The following table gathers 8 crystals that contain vanadium, together with their minimum optical phonon frequency, maximum zone-centre phonon frequency without LO shift and density as calculated at the PET-OMat-S level in UPET. The column with the mean atomic mass is derived from the formula and does not come from the calculations.

```
crystal            min. optical phonon at Γ (cm⁻¹)  max. phonon at Γ, no LO shift (cm⁻¹)  density (g/cm³)  mean atomic mass (u)
Hf2TiVO8 (Pm)                                 21.8                                975.74              4.3                  48.6
Ca2ZrVO6 (P4/mmm)                           -190.0                                826.30              4.1                  31.8
TaV4FeO12 (Cmmm)                             -43.6                                824.01              5.5                  35.1
Sm2VZnO6 (P4/mmm)                           -145.0                                718.53              7.2                  51.3
V6AlSiC4 (P-6m2)                              87.7                                699.99              5.2                  34.1
Li2ScVRh4 (R-3m)                              98.3                                432.60              7.8                  65.2
Rb3VSe4 (I-42m)                              -26.5                                355.27              2.9                  77.9
HfVGa4 (Pmmm)                                 52.1                                250.13              8.5                  84.7
```

Of all the crystals here, Hf2TiVO8 has the highest maximum zone-centre phonon frequency without LO shift (975.74 cm⁻¹), while HfVGa4 has the lowest (250.13 cm⁻¹). If you plot the maximum zone-centre phonon frequency without LO shift against the mean atomic mass, most points follow a falling trend, so a higher mean atomic mass usually means a lower maximum zone-centre phonon frequency without LO shift. You can see an exception in Hf2TiVO8 and V6AlSiC4: Hf2TiVO8 has the higher mean atomic mass of the two, 48.6 u compared with 34.1 u, and still its maximum zone-centre phonon frequency without LO shift (975.74 cm⁻¹) is higher than that of V6AlSiC4 (699.99 cm⁻¹). A mean maximum zone-centre phonon frequency without LO shift of 836.14 cm⁻¹ is found for the 4 crystals that contain oxygen, against 434.50 cm⁻¹ for all the others.

Where the table gives a negative phonon frequency, the frequency is in fact imaginary, and we take this as a sign that the structure is not stable as it stands.